Here we look at 20 crystals that contain barium. Their maximum atomic spin moments, given in the table, come from calculations with PBEsol carried out in VASP 6.6.1. Before these calculations, the structures were relaxed with PBE, a different method. Only the mean atomic mass does not stem from the calculations, since the formula already determines it.

\begin{tabular}{lrrr}
\hline
crystal & structure & max. spin moment of an atom (μB) & mean atomic mass (u) \\
\hline
BaMnPbSb & Imm2 & 3.733 & 130 \\
BaYFeCuO5 & P4mm & 3.558 & 47 \\
BaFeSnTe4 & I-4 & 3.202 & 117 \\
BaFe2PbO6 & P4/mmm & 2.941 & 55 \\
Ba2ZrMnO6 & P4/mmm & 2.772 & 52 \\
BaSrZrMnO6 & Pmmm & 2.736 & 47 \\
BaHfFe2O6 & P4/mmm & 2.439 & 52 \\
BaTi3O6 & P4/mmm & 1.455 & 38 \\
Ba3ZrRuSnO9 & Amm2 & 1.396 & 58 \\
BaCo2Bi2O & P4/mmm & 1.378 & 115 \\
BaSrHfRuO6 & F-43m & 1.376 & 60 \\
BaSrRuSnO6 & I-4 & 1.372 & 54 \\
Ba3ZrRu2O9 & P-3m1 & 1.337 & 57 \\
BaSrTiRuO6 & F-43m & 1.334 & 47 \\
Ba2ZnOsO6 & Fm-3m & 1.251 & 63 \\
BaVSe3 & P6\_3/mmc & 1.048 & 85 \\
Ba2ZnReO6 & Fm-3m & 0.707 & 62 \\
BaCo2As2 & I4/mmm & 0.460 & 81 \\
BaCaRuO4 & I4mm & 0.454 & 49 \\
Ba2CuSe3 & P-6 & 0.239 & 96 \\
\hline
\end{tabular}

If we compare the mean atomic mass with the maximum atomic spin moment, no clear pattern emerges from these crystals. Of all the crystals in the table, BaMnPbSb has the largest maximum atomic spin moment, 3.733 μB, and Ba2CuSe3 the smallest, 0.239 μB.